## Computed density, volume per atom and band gap for a set of crystals of space group Imm2 that contain tin

Listed here are 6 crystals of space group Imm2 that contain tin together with their density, volume per atom and band gap, as calculated in GPAW 26.7.0 at the PBEsol level. Mean atomic masses are taken from the chemical formula rather than from the calculations.

| crystal | density (g/cm³) | mean atomic mass (u) | volume per atom (Å³) | band gap (eV) |
|---|---|---|---|---|
| GeSn2Pb3 | 7.26 | 155.3 | 35.5 | 0.00 |
| Nb2SnS | 7.80 | 84.1 | 17.9 | 0.00 |
| SiGe3Sn2 | 5.13 | 80.6 | 26.1 | 0.00 |
| Hf2SiSnO8 | 7.75 | 52.6 | 11.3 | 2.52 |
| Zr2SiSnO8 | 5.60 | 38.1 | 11.3 | 2.48 |
| Ti2SiSnO8 | 5.04 | 30.9 | 10.2 | 1.61 |

There is a broad tendency for the volume per atom to fall as the band gap rises, with some exceptions. Hf2SiSnO8 and Ti2SiSnO8 run against this trend. The band gap of Hf2SiSnO8 is larger (2.52 eV versus 1.61 eV), while its volume per atom is larger (11.3 Å³ versus 10.2 Å³). Averaged over the 3 crystals that contain oxygen, the band gap is 2.20 eV, compared with 0.00 eV for the others. For Ti2SiSnO8 1.61 eV, Zr2SiSnO8 2.48 eV, Hf2SiSnO8 2.52 eV, which differ only in one element taken from successive rows of the same group, the band gap rises each time.